In the following table I have gathered the minimum direct gap, elastic constant C44 and elastic constant C11 of 11 crystals of space group P4mm, which were obtained from PBEsol calculations carried out in VASP.

| crystal | minimum direct gap (eV) | C44 (GPa) | C11 (GPa) |
|---|---|---|---|
| RbNbO3 | 2.625 | 34 | 165.94 |
| TiPbSeO2 | 1.183 | 22 | 188.93 |
| GeSnO2 | 1.704 | 27 | 112.71 |
| CaNbNO2 | 1.860 | 41 | 255.63 |
| Rb2Ca2SbAs | 1.478 | 7 | 42.60 |
| CaSnO2 | 1.792 | 2 | 75.02 |
| YScIn2N4 | 0.564 | 120 | 329.41 |
| Mg2ZnCdO4 | 2.090 | 76 | 273.92 |
| Ba2HfTiO6 | 2.491 | 100 | 317.38 |
| Li2Cu2TeSe | 0.823 | 20 | 110.27 |
| MoTeO6 | 1.354 | 64 | 347.32 |

There is a tendency in the table for a higher elastic constant C44 to go together with a higher elastic constant C11, even if not every crystal fits it. When Ba2HfTiO6 and MoTeO6 are compared, the tendency is reversed: Ba2HfTiO6 has the higher elastic constant C44, 100 GPa against 64 GPa, yet its elastic constant C11 is lower, 317.38 GPa against 347.32 GPa. Of all the crystals in the table, MoTeO6 has the highest elastic constant C11 at 347.32 GPa, while Rb2Ca2SbAs has the lowest elastic constant C11 at 42.60 GPa. Taking only the 3 crystals that contain calcium, the mean elastic constant C11 is 124.42 GPa, while for the remaining crystals it is 230.74 GPa.